Table of Poisson's ratio, transverse speed of sound and lattice parameter c for crystals of space group I-42d that contain selenium

For 7 crystals of space group I-42d that contain selenium, the Poisson's ratio, transverse speed of sound and lattice parameter c were calculated with PBE, using the unnamed code, and are summarised in the table.

```
crystal	Poisson's ratio	transverse speed of sound (km/s)	c (Å)
AlCuSe2	0.30	2.5	11.156
InCuSe2	0.32	2.0	11.811
SiSe2	0.20	2.0	9.207
InAgSe2	0.36	1.6	12.074
GeSe2	0.22	1.5	9.647
SnSe2	0.25	1.2	10.463
HfSe2	0.19	1.0	10.897
```

Crystals with a higher Poisson's ratio tend to have a larger lattice parameter c as well, though not without exceptions. The tendency does not hold for GeSe2 compared with HfSe2. With Poisson's ratio values of 0.22 and 0.19, their lattice parameters c are 9.647 Å and 10.897 Å, so the lattice parameter c of GeSe2 is smaller.

At the ends of the range of the lattice parameter c stand InAgSe2 (12.074 Å) and SiSe2 (9.207 Å). Each step down the group raises the lattice parameter c, as the series SiSe2 9.207 Å, GeSe2 9.647 Å, SnSe2 10.463 Å shows.